**Calculated mean nearest-neighbour distance and surface energy for films with (001) faces**

For 10 films with (001) faces I calculated the mean nearest-neighbour distance and surface energy with PET-OMat-S+D3(BJ), using UPET 0.3.1, and collected the results below.

| crystal | crystal structure | film | mean nearest-neighbour distance (Å) | surface energy (J/m²) |
|---|---|---|---|---|
| RbCl(001) | rock salt | 9.8 Å | 3.290 | 0.193 |
| Al2Ru(001) | Fddd | 6.6 Å | 2.576 | 2.233 |
| CsGaS2(001) | C2/c | 8.3 Å | 2.542 | 0.501 |
| WMo2Si6(001) | C222 | 6.6 Å | 2.533 | 2.521 |
| CoIrSi2(001) | P2_1 | 9.3 Å | 2.344 | 2.222 |
| CaSnO3(001) | Pnma | 11.2 Å | 2.112 | 1.459 |
| SnO2(001) | rutile | 4.8 Å | 1.988 | 2.196 |
| TiO2(001) | I4_1/amd | 7.2 Å | 1.940 | 1.327 |
| ZrGeO4(001) | I4_1/a | 7.9 Å | 1.846 | 1.206 |
| Zn2CuAs2O8(001) | P-1 | 12.6 Å | 1.772 | 0.460 |

WMo2Si6(001) has the highest surface energy in the table at 2.521 J/m², and RbCl(001) the lowest at 0.193 J/m². Within this table, knowing the mean nearest-neighbour distance doesn't help much in guessing the surface energy.